This report covers 8 point defects in crystals that contain sulfur. Their change in volume per atom, maximum atomic spin moment, distance to the site's neighbours and maximum gap near the Fermi level were obtained from r2SCAN calculations carried out with VASP.

| crystal | crystal structure | defect | change in volume (%) | max. spin moment of an atom (μB) | mean distance to neighbours (Å) | max. gap near the Fermi level (eV) |
|---|---|---|---|---|---|---|
| BeS | zinc blende | Bi-doped, cell of 54 atoms | 2.180 | 0.312 | 2.39 | 1.766 |
| Cd4TeSeS2 | Pmm2 | Sb-doped, cell of 32 atoms | 1.194 | 0.245 | 2.77 | 0.292 |
| Zn3TeSeS | Imm2 | Ga-doped, cell of 30 atoms | 1.178 | 0.255 | 2.55 | 0.884 |
| RuGeS | Pmn2_1 | 12.5% Mn | 0.698 | 3.126 | 2.43 | 0.277 |
| ZnS | wurtzite | Ir-doped, cell of 36 atoms | 0.289 | 1.761 | 2.36 | 1.043 |
| MnS | R-3m | Ga-doped, cell of 28 atoms | 0.176 | 4.344 | 2.60 | 0.504 |
| SiS2 | I-42d | Ni-doped, cell of 24 atoms | -0.341 | 0.967 | 2.15 | 2.364 |
| HfS2 | I-42d | Al-doped, cell of 30 atoms | -2.566 | 0.120 | 2.25 | 2.443 |

A smaller distance to the site's neighbours is usually found in the crystals with a larger maximum gap near the Fermi level, although not in every case. An example that breaks the trend is Ga-doped MnS, which has a larger maximum gap near the Fermi level than RuGeS with 12.5% Mn (0.504 eV and 0.277 eV) but a distance to the site's neighbours that is larger (2.60 Å and 2.43 Å). Sb-doped Cd4TeSeS2 has the largest distance to the site's neighbours in the table, at 2.77 Å, and Ni-doped SiS2 has the smallest distance to the site's neighbours, at 2.15 Å.